## Calculated density and width of the top valence band: crystals with the rock-salt structure

Here we have 8 crystals with the rock-salt structure, and for each one the table lists the density and width of the top valence band, all calculated with PBE in the unnamed plane-wave code.

| crystal | density (g/cm³) | top valence band width (eV) |
|---|---|---|
| PbTe | 7.8 | 2.5 |
| AgBr | 6.3 | 2.2 |
| YN | 5.8 | 2.2 |
| AgCl | 5.4 | 2.2 |
| BaTe | 5.0 | 1.0 |
| SrTe | 4.7 | 1.5 |
| RbBr | 3.2 | 0.3 |
| LiF | 2.6 | 0.9 |

There's a trend here: go to a larger width of the top valence band and the density tends to be higher too. Not every pair fits. With 1.5 eV, SrTe has a larger width of the top valence band than BaTe (1.0 eV), and still its density of 4.7 g/cm³ is lower than that of BaTe, 5.0 g/cm³.